Computed Debye temperature, mean nearest-neighbour distance, elastic constant C12 and Poisson's ratio for crystals of space group I4/mmm that contain phosphorus

Here are the Debye temperature, mean nearest-neighbour distance, elastic constant C12 and Poisson's ratio of 6 crystals of space group I4/mmm that contain phosphorus. None of these values is taken from experiment: each comes from my own PET-OMat-S calculation in UPET.

<table>
<tr><th>crystal</th><th>elastic Debye temperature (K)</th><th>mean nearest-neighbour distance (Å)</th><th>C12 (GPa)</th><th>Poisson's ratio</th></tr>
<tr><td>CsZr2P2</td><td>173</td><td>2.8986</td><td>57.43</td><td>0.34</td></tr>
<tr><td>CsTi2P2</td><td>228</td><td>2.7450</td><td>39.29</td><td>0.29</td></tr>
<tr><td>CsV2P2</td><td>260</td><td>2.6466</td><td>46.67</td><td>0.26</td></tr>
<tr><td>Zr2TaP3</td><td>400</td><td>2.5738</td><td>156.03</td><td>0.29</td></tr>
<tr><td>YNi2P2C</td><td>440</td><td>2.0359</td><td>124.61</td><td>0.34</td></tr>
<tr><td>Ca4P2O</td><td>488</td><td>2.5360</td><td>24.90</td><td>0.21</td></tr>
</table>

The Debye temperature and the mean nearest-neighbour distance tend to move in opposite directions: where the Debye temperature is higher, the mean nearest-neighbour distance is mostly smaller. I note an exception in Ca4P2O and YNi2P2C: Ca4P2O has the higher Debye temperature (488 K, against 440 K for YNi2P2C), while its mean nearest-neighbour distance of 2.5360 Å is larger than the 2.0359 Å of YNi2P2C. Among these crystals, the mean nearest-neighbour distance of CsZr2P2 is largest, at 2.8986 Å, while that of YNi2P2C is smallest, at 2.0359 Å.